For 20 crystals that contain gold, the formation energies were calculated with PBEsol in GPAW, and the table gathers the results. Mean atomic masses are fixed by the formula alone and are not outputs of the calculations. Calculations of this kind do not show whether all of these crystals can be made. Some of them exist only on paper.

```
crystal	structure	mean atomic mass (u)	formation energy (eV/atom)
Ag3Au3Sn2	Pmn2_1	143.99	-0.058
InAu3Se2	Pmma	143.95	0.077
Au3Pd3Sn2	Amm2	143.45	-0.287
CuAu3Sn4	Pmma	141.16	-0.165
Cs2InAuI6	P4/mmm	133.90	-1.016
Ni4Au5Sn3	P3m1	131.31	-0.024
In3Ag7Au2	Amm2	124.46	-0.012
AuPTeI	Pmc2_1	120.61	-0.051
ZrHfAl2Au2	P-62m	119.60	-0.646
Rb2Au2IBr5	P1	109.13	-0.958
Cu3AuSn4	P-6m2	107.81	-0.120
ZrAlAu	Imma	105.06	-0.604
AlGaAu2Se4	I-4	100.82	-0.366
Ni4AgAuSn2	R3m	97.13	0.031
Co7Au2Sn3	P3m1	96.88	0.117
Sr4InAuN2	Amm2	86.29	-0.582
Nb3Au2TeS6	P-62m	82.72	-0.893
GaAuS2	P-3m1	82.70	-0.154
AlAuS3	Cc	64.03	-0.428
Li2Mg3Au	P-3m1	47.29	-0.323
```

In this table, formation energy and mean atomic mass show no clear relation. Averaged over the 3 crystals that contain iodine, the formation energy comes to -0.675 eV/atom. For the others it is -0.261 eV/atom.